Defect formation energy, maximum shift of a host atom and outward shift of the neighbours across point defects in crystals that contain tantalum

This table covers 11 point defects in crystals that contain tantalum. It shows defect formation energy, maximum shift of a host atom and outward shift of the neighbours. These were computed with PET-OMAD-S, using UPET.

| crystal | crystal structure | defect | defect formation energy (eV) | max. shift of a host atom (Å) | mean outward shift of neighbours (Å) |
|---|---|---|---|---|---|
| Sr2TiTaO6 | P4/mmm | Sr vacancy, cell of 29 atoms | 2.7 | 0.097 | 0.07 |
| Ta2Si | I4/mcm | Si-on-Ta antisite, cell of 24 atoms | 0.9 | 0.113 | -0.01 |
| TaNb2N3 | P-6m2 | Nb-on-Ta antisite, cell of 24 atoms | 0.0 | 0.015 | 0.01 |
| Ta2VC3 | I4/mmm | C vacancy (next to 2 Ta and 4 V), cell of 29 atoms | -0.2 | 0.177 | 0.16 |
| TiTa2NbAl12 | Pmmm | Al-on-Ta antisite, cell of 32 atoms | 1.8 | 0.043 | 0.02 |
| TaN | P-62m | N vacancy, cell of 35 atoms | 0.4 | 0.065 | -0.02 |
| ZrTa2C3 | Immm | C vacancy (site 2 of 2), cell of 29 atoms | 0.9 | 0.104 | 0.07 |
| TaSiSnC | Pmm2 | Si-on-C antisite, cell of 32 atoms | -4.1 | 1.101 | 1.10 |
| TaNbC2 | P-6m2 | Ta vacancy, cell of 31 atoms | 5.2 | 0.101 | 0.07 |
| TaNb4N5 | P-6m2 | Nb vacancy (site 1 of 2), cell of 39 atoms | 3.0 | 0.132 | 0.09 |
| Ta3NbC4 | P4/mmm | C vacancy (next to 6 Ta), cell of 31 atoms | 0.5 | 0.066 | 0.07 |

The outward shift of the neighbours ranges from -0.02 Å for the N vacancy in TaN to 1.10 Å for the Si-on-C antisite in TaSiSnC. As a rule, a larger maximum shift of a host atom comes with a larger outward shift of the neighbours. The rule is not strict. The tendency does not hold for the Si-on-Ta antisite in Ta2Si and the C vacancy in Ta3NbC4. The maximum shift of a host atom is 0.113 Å for the Si-on-Ta antisite in Ta2Si and 0.066 Å for the C vacancy in Ta3NbC4. The outward shift of the neighbours is -0.01 Å for the Si-on-Ta antisite in Ta2Si and 0.07 Å for the C vacancy in Ta3NbC4, so smaller for the Si-on-Ta antisite in Ta2Si.

We treat neutral defects only. Atoms are exchanged with the pure elements.